# Longitudinal speed of sound, transverse speed of sound and Poisson's ratio: results for crystals that contain aluminium

Calculations with PET-OMat-S+D3(BJ) in UPET 0.3.1 gave longitudinal speed of sound, transverse speed of sound and Poisson's ratio for 17 crystals that contain aluminium, as tabulated below.

```
crystal	longitudinal speed of sound (km/s)	transverse speed of sound (km/s)	Poisson's ratio
AlGa9In2N12 (P31m)	7.0	4.0	0.256
Al6GaP7 (I-4m2)	7.6	4.3	0.267
AlInSe3 (R3c)	4.4	2.2	0.325
Ga3AlAs4 (P-43m)	5.0	2.9	0.255
Al2Ga2In2Sb5As (Pm)	4.0	2.2	0.282
Al5As4P (Cm)	6.1	3.4	0.273
Sc6AlInN8 (C2/m)	9.0	5.4	0.215
ScAlInN3 (P2_1)	7.0	3.6	0.320
Al2InAs2N (I-4m2)	5.2	2.7	0.324
GaAlAs2 (P-4m2)	5.2	3.0	0.261
Al2GaSbP2 (I-4m2)	5.7	3.1	0.280
AlGa2BN4 (P-42m)	9.0	5.3	0.234
AlN (zinc blende)	10.6	6.2	0.237
AlGa2In2P5 (C2)	5.6	3.1	0.279
AlInBi2 (P-4m2)	3.0	1.6	0.308
AlIn4AsP4 (Cm)	4.9	2.7	0.290
Al4AsP3 (P-43m)	7.3	4.1	0.273
```

In most pairs of crystals, the one with the higher transverse speed of sound also has the higher longitudinal speed of sound. Ga3AlAs4 and Al2InAs2N do not fit this pattern. Transverse speed of sound is higher for Ga3AlAs4 (2.9 km/s against 2.7 km/s), while its longitudinal speed of sound is lower (5.0 km/s against 5.2 km/s).